For 13 crystals of three elements, the density and mean nearest-neighbour distance were calculated with PET-OMat-S in UPET, and the table gathers the results. Unlike the other columns, the mean atomic mass comes straight from the formula rather than from the calculations.

| crystal | density (g/cm³) | mean nearest-neighbour distance (Å) | mean atomic mass (u) |
|---|---|---|---|
| Nb2MoN3 (P-3m1) | 8.350 | 2.195 | 54.0 |
| FeAgP (P-62m) | 7.203 | 2.492 | 64.9 |
| Mg3ScAg4 (Im-3m) | 5.912 | 2.926 | 68.7 |
| HfCoSb (half-Heusler) | 9.528 | 2.729 | 119.7 |
| Ti3Cr2N5 (C2/m) | 5.690 | 2.041 | 31.8 |
| Zn3Hg3P4 (P-43m) | 6.974 | 2.588 | 92.2 |
| ScZrGa2 (Pmmm) | 6.058 | 2.948 | 68.9 |
| TiTaAl2 (P4/mmm) | 7.107 | 2.834 | 70.7 |
| GaIr2Pb (P-6m2) | 14.203 | 2.646 | 165.3 |
| ZnCd2Se3 (I-4m2) | 5.268 | 2.595 | 87.9 |
| AgNbO3 (cubic perovskite) | 6.346 | 2.178 | 49.8 |
| ScZrN2 (P4/mmm) | 5.776 | 2.272 | 41.0 |
| SiSn3O8 (C2/m) | 6.250 | 1.920 | 42.7 |

A higher mean atomic mass generally goes with a larger mean nearest-neighbour distance here, although individual crystals may not follow it. The rule does not hold for every pair. Zn3Hg3P4 has a higher mean atomic mass than Mg3ScAg4 (92.2 u against 68.7 u), yet a smaller mean nearest-neighbour distance (2.588 Å against 2.926 Å). Across the table, mean nearest-neighbour distances run from 1.920 Å for SiSn3O8 to 2.948 Å for ScZrGa2.